## Table of gap between filled and empty levels and maximum atomic spin moment for boron-doped crystals that contain oxygen

This page collects calculated gap between filled and empty levels and maximum atomic spin moment for 14 boron-doped crystals that contain oxygen. The calculations used PBEsol in VASP 6.6.1.

```
crystal    crystal structure                     defect  gap between filled and empty levels (eV)  max. spin moment of an atom (μB)
AlAgSiO4                 I-4  B-doped, cell of 35 atoms                                      0.00                              0.13
LuNbSi2O8              I-4m2  B-doped, cell of 36 atoms                                      0.03                              0.16
ZrSiO4                 F-43m  B-doped, cell of 24 atoms                                      0.00                              0.17
ZrHfSi2O8              I-4m2  B-doped, cell of 36 atoms                                      0.16                              0.17
Th2SiGeO8              I-4m2  B-doped, cell of 48 atoms                                      0.10                              0.18
HfSi2SnO8              I-4m2  B-doped, cell of 36 atoms                                      0.13                              0.18
TiSiO4                    C2  B-doped, cell of 36 atoms                                      0.00                              0.19
SiO2                P4_12_12  B-doped, cell of 24 atoms                                      0.14                              0.19
GeO2                  P3_121  B-doped, cell of 27 atoms                                      0.16                              0.20
SiCO4                     P1  B-doped, cell of 24 atoms                                      0.16                              0.21
CaMgC2O6                 R-3  B-doped, cell of 40 atoms                                      0.13                              0.22
AlWO4                   C2/m  B-doped, cell of 36 atoms                                      0.18                              0.32
Y2Si2O7               P2_1/m  B-doped, cell of 44 atoms                                      0.37                              0.37
Na2GeO3               Cmc2_1  B-doped, cell of 36 atoms                                      0.64                              0.39
```

- Crystals with a larger gap between filled and empty levels mostly have a larger maximum atomic spin moment as well.
- An example against the trend: B-doped ZrHfSi2O8 has a gap between filled and empty levels of 0.16 eV, B-doped TiSiO4 one of 0.00 eV. The maximum atomic spin moment of B-doped ZrHfSi2O8 is 0.17 μB, which is smaller than 0.19 μB for B-doped TiSiO4.
- The largest maximum atomic spin moment in the table belongs to B-doped Na2GeO3, at 0.39 μB. The smallest belongs to B-doped AlAgSiO4, at 0.13 μB.
- The mean maximum atomic spin moment is 0.20 μB for the 10 crystals that contain silicon. It is 0.28 μB for all other entries.